## Band gap and electron affinity computed for films with (111) faces

For 10 films with (111) faces, band gap and electron affinity were calculated with HSE06@PBE using GPAW 26.7.0 and are tabulated below. The crystal structures had been relaxed with r2SCAN before these calculations.

```
crystal,crystal structure,film,band gap (eV),electron affinity (eV)
K2S(111),antifluorite,8.5 Å,2.9,1.04
CaF2(111),fluorite,15.7 Å,8.8,1.07
K2Te(111),antifluorite,19.0 Å,2.8,1.28
BaCl2(111),fluorite,4.2 Å,6.4,1.67
Mg2Ge(111),antifluorite,7.4 Å,1.2,2.45
Mg2Si(111),antifluorite,7.3 Å,1.2,2.47
Cs2SnCl6(111),Fm-3m,6.2 Å,4.4,3.44
Cs2PtI6(111),Fm-3m,6.5 Å,1.8,4.27
Cs2SnBr6(111),Fm-3m,18.7 Å,2.6,4.46
CdF2(111),fluorite,9.3 Å,5.2,4.64
```

CdF2(111) has the largest electron affinity (4.64 eV), K2S(111) the smallest electron affinity (1.04 eV). Here the band gap says little about the electron affinity. Mean electron affinity: 4.06 eV for the 3 crystals that contain caesium, 2.09 eV for the rest.